For 11 crystals that contain lanthanum, the mean nearest-neighbour distance and formation energy given here were computed with PET-OMat-S, using UPET 0.3.1.

```
crystal     structure  mean nearest-neighbour distance (Å)  formation energy (eV/atom)
CsLaAs           Imm2                                 3.15                     -0.3708
La4As3          I-43d                                 3.04                     -1.3336
La2Al2I      P6_3/mmc                                 3.00                     -0.8475
Sr2LaTaAs4       C2/m                                 2.84                     -0.9663
LaGa2          P6/mmm                                 2.78                     -0.6960
LaMnCuGe2       I-4m2                                 2.65                     -0.5115
LaRh2Ge2       I4/mmm                                 2.64                     -0.9068
LaCu5          P6/mmm                                 2.61                     -0.1572
LaNiSi         I4_1md                                 2.59                     -0.7230
LaMnSi2          Cmcm                                 2.56                     -0.6161
LaNi2Si2       I4/mmm                                 2.51                     -0.7808
```

No crystal here exceeds CsLaAs in mean nearest-neighbour distance, and none falls below LaNi2Si2, whose value of 2.51 Å compares with 3.15 Å for CsLaAs. No consistent pattern links the formation energy to the mean nearest-neighbour distance among these crystals.